# Distance to the site's neighbours and change in volume per atom for a set of point defects in crystals that contain platinum

Given: the distance to the site's neighbours and change in volume per atom of 7 point defects in crystals that contain platinum, as calculated with r2SCAN+rVV10 in the unnamed plane-wave code.

<table>
<tr><th>crystal</th><th>crystal structure</th><th>defect</th><th>mean distance to neighbours (Å)</th><th>change in volume (%)</th></tr>
<tr><td>La8Pt5Ir</td><td>I-4</td><td>12.5% Hf</td><td>2.77</td><td>-3.1</td></tr>
<tr><td>Pt2Si</td><td>I4/mmm</td><td>Co-doped, cell of 24 atoms</td><td>2.63</td><td>-1.7</td></tr>
<tr><td>PtS2</td><td>CdI2 type</td><td>5.56% Sb</td><td>2.61</td><td>-1.8</td></tr>
<tr><td>Ni3PtSi4</td><td>Pm</td><td>Ag-doped, cell of 32 atoms</td><td>2.59</td><td>2.4</td></tr>
<tr><td>ZrPtSn</td><td>half-Heusler</td><td>Pb-doped, cell of 48 atoms</td><td>2.80</td><td>0.2</td></tr>
<tr><td>Pt2Bi2O7</td><td>Fd-3m</td><td>Al-doped, cell of 44 atoms</td><td>1.95</td><td>-1.5</td></tr>
<tr><td>AlPt3</td><td>I4/mcm</td><td>Au-doped, cell of 32 atoms</td><td>2.78</td><td>0.5</td></tr>
</table>

In this table, change in volume per atom and distance to the site's neighbours show no clear relation. The largest change in volume per atom belongs to Ag-doped Ni3PtSi4, at 2.4 %, and the smallest change in volume per atom to La8Pt5Ir with 12.5% Hf, at -3.1 %.